## Distance to the site's neighbours, density of states near the Fermi level and change in volume per atom across point defects in crystals that contain nitrogen

The table below lists the distance to the site's neighbours, density of states near the Fermi level and change in volume per atom of 9 point defects in crystals that contain nitrogen. All values were calculated with PBE in CP2K 2026.2.

| crystal | crystal structure | defect | mean distance to neighbours (Å) | DOS within 0.4 eV of the Fermi level (states/eV per atom) | change in volume (%) |
|---|---|---|---|---|---|
| Zr2Hf2C3N | C2/m | 25% Nb, +0.8% biaxial strain in the (10-10) plane | 2.297 | 0.25 | −0.886 |
| Zr2HfN3 | P-3m1 | 16.7% C | 2.295 | 0.29 | 1.438 |
| HfTi3N4 | P4/mmm | 25% C | 2.130 | 0.33 | 1.505 |
| ZrHf5N6 | P-6m2 | 20% W | 2.191 | 0.33 | −2.419 |
| AlWN2 | P3m1 | 11.1% Co | 1.867 | 0.48 | −0.309 |
| WMoN | I4_1md | 25% B | 2.143 | 0.50 | 1.642 |
| WN | WC type | 25% Mo | 2.214 | 0.52 | 0.148 |
| WMoN2 | P3m1 | 25% S, −1.6% biaxial strain in the (0001) plane | 2.537 | 0.54 | 8.205 |
| AlTlNi6N2 | P4/mmm | 8.33% Zn | 2.048 | 0.56 | 2.715 |

The distance to the site's neighbours ranges from 1.867 Å for AlWN2 with 11.1% Co to 2.537 Å for WMoN2 with 25% S. There is no discernible relation between the density of states near the Fermi level and the distance to the site's neighbours in these data.